## Minimum direct gap, surface energy and mean nearest-neighbour distance of films with (11-20) faces

The table below lists the minimum direct gap, surface energy and mean nearest-neighbour distance of 12 films with (11-20) faces. I calculate all values with PBEsol in VASP.

\begin{tabular}{lrrrrr}
\hline
crystal & crystal structure & film & minimum direct gap (eV) & surface energy (J/m²) & mean nearest-neighbour distance (Å) \\
\hline
MgZnO2(11-20) & P3m1 & 9.8 Å & 2.061 & 1.25 & 1.93 \\
CsInO2(11-20) & P6\_3/mmc & 8.5 Å & 1.698 & 0.47 & 2.31 \\
Al2Ga3P5(11-20) & R3m & 7.7 Å & 1.494 & 0.91 & 2.33 \\
AlGa2SbP2(11-20) & P3m1 & 4.0 Å & 1.694 & 0.56 & 2.35 \\
Mg3ZnS4(11-20) & P-6m2 & 10.6 Å & 2.092 & 0.52 & 2.39 \\
AlAs(11-20) & wurtzite & 12.0 Å & 1.553 & 0.74 & 2.44 \\
AlGa2Sb2P(11-20) & P3m1 & 4.2 Å & 1.511 & 0.47 & 2.46 \\
Al2BiAs(11-20) & P3m1 & 4.2 Å & 1.577 & 0.43 & 2.49 \\
In2AsP(11-20) & P3m1 & 8.4 Å & 1.295 & 0.52 & 2.54 \\
AlIn4As5(11-20) & R3m & 8.5 Å & 1.012 & 0.55 & 2.57 \\
AlIn2SbAs2(11-20) & P3m1 & 8.7 Å & 0.950 & 0.55 & 2.57 \\
Ba2PCl(11-20) & R-3m & 9.2 Å & 1.204 & 0.60 & 3.03 \\
\hline
\end{tabular}

- I see a tendency for the mean nearest-neighbour distance to be smaller in crystals whose minimum direct gap is larger.
- Against this tendency, Al2BiAs(11-20) has a larger minimum direct gap than Al2Ga3P5(11-20) (1.577 eV against 1.494 eV) and yet a larger mean nearest-neighbour distance (2.49 Å against 2.33 Å).
- MgZnO2(11-20) and Mg3ZnS4(11-20) have nearly the same minimum direct gap, 2.061 eV and 2.092 eV, but their mean nearest-neighbour distance differs clearly: 1.93 Å against 2.39 Å.
- The mean minimum direct gap is 1.239 eV among the crystals that contain indium (there are 4) and 1.648 eV among the others.
- The minimum direct gap is largest for Mg3ZnS4(11-20), at 2.092 eV, and smallest for AlIn2SbAs2(11-20), at 0.950 eV.